Table of crystals that contain hafnium with effective electron mass and band gap

The following table holds effective electron mass and band gap of 6 crystals that contain hafnium, as computed with TASK in GPAW 26.7.0. The structures come from an earlier relaxation with HSE06, a different method from the one used here. The mean atomic mass follows from the formula of each crystal and is no output of the calculations.

```
crystal,structure,mean atomic mass (u),electron mass (mₑ),band gap (eV)
HfCdCu2S4,I-42m,68.28,0.705,1.700
Zr2HfSiC4,P3m1,54.63,0.541,1.309
HfSe2,P4_2/nmc,112.14,0.492,1.240
HfCd2Cu4SnS8,Amm2,64.54,0.282,1.171
HfS2,P4_2/nmc,80.87,0.506,1.787
HfO2,P4_2/nmc,70.16,0.858,5.975
```

The effective electron mass spans from 0.282 mₑ for HfCd2Cu4SnS8 to 0.858 mₑ for HfO2. The table shows the band gap mostly following the effective electron mass: larger effective electron mass, larger band gap. Not every pair follows the pattern. For HfCdCu2S4 and HfS2, the effective electron masses are 0.705 mₑ and 0.506 mₑ, so HfCdCu2S4 has the larger effective electron mass, yet the band gaps are 1.700 eV and 1.787 eV, and the band gap of HfCdCu2S4 is the smaller one. We follow one element down its group while the rest stays fixed: HfO2 0.858 mₑ, HfS2 0.506 mₑ, HfSe2 0.492 mₑ. The effective electron mass drops at every step.

These calculations do not show whether all of these crystals can be made, and some exist only on paper.